# On the electron affinity, ionisation energy and band gap of films that contain oxygen

The following table gathers calculated electron affinity, ionisation energy and band gap for 6 films that contain oxygen. The calculations were performed in VASP at the rVV10 level. Before these calculations, the structures were relaxed using r2SCAN.

```
crystal	crystal structure	film	electron affinity (eV)	ionisation energy (eV)	band gap (eV)
Ba2SnPbO6(100)	I4/m	11.8 Å	5.8	6.0	0.2
In2O3(0001)	R-3c	4.9 Å	4.6	5.7	1.0
HfTiO4(010)	P2_12_12	7.6 Å	4.1	6.6	2.5
LiInO2(110)	I4_1/amd	9.2 Å	4.1	5.6	1.5
ThGeO4(110)	I4_1/amd	12.8 Å	3.8	7.2	3.4
SrSO3(010)	P2_1/m	10.5 Å	1.9	5.9	4.0
```

There is a general tendency for the band gap to be smaller in those crystals whose electron affinity is larger. Of the crystals in the table, Ba2SnPbO6(100) has the largest electron affinity, at 5.8 eV, and SrSO3(010) the smallest, at 1.9 eV.